**Table of electron affinity and band gap for films with (11-20) faces that contain oxygen**

For 7 films with (11-20) faces that contain oxygen, the table gives the electron affinity and band gap as calculated with HSEsol in the unnamed plane-wave code. PBE supplies the relaxed structures on which these calculations rest.

```
crystal           crystal structure    film  electron affinity (eV)  band gap (eV)
LaAgO2(11-20)              P6_3/mmc   9.6 Å                    1.35            3.6
La2AlFeO6(11-20)                R-3  11.1 Å                    3.39            3.3
MgZn2O3(11-20)                 P3m1   9.8 Å                    3.62            3.1
AlInCu2O4(11-20)              P-3m1   6.2 Å                    3.88            1.7
AlInO3(11-20)                   R3m   9.8 Å                    4.02            2.7
CoAgO2(11-20)              P6_3/mmc   7.2 Å                    4.05            1.9
ZnAlInO4(11-20)                 R3m   4.9 Å                    4.05            2.6
```

The 3 crystals that contain indium have a mean electron affinity of 3.98 eV, while the others average 3.10 eV. On the whole, the crystals with the larger band gap have the smaller electron affinity. The tendency fails for ZnAlInO4(11-20) against AlInCu2O4(11-20): the band gap of ZnAlInO4(11-20) is larger (2.6 eV versus 1.7 eV), and still its electron affinity is larger (4.05 eV versus 3.88 eV).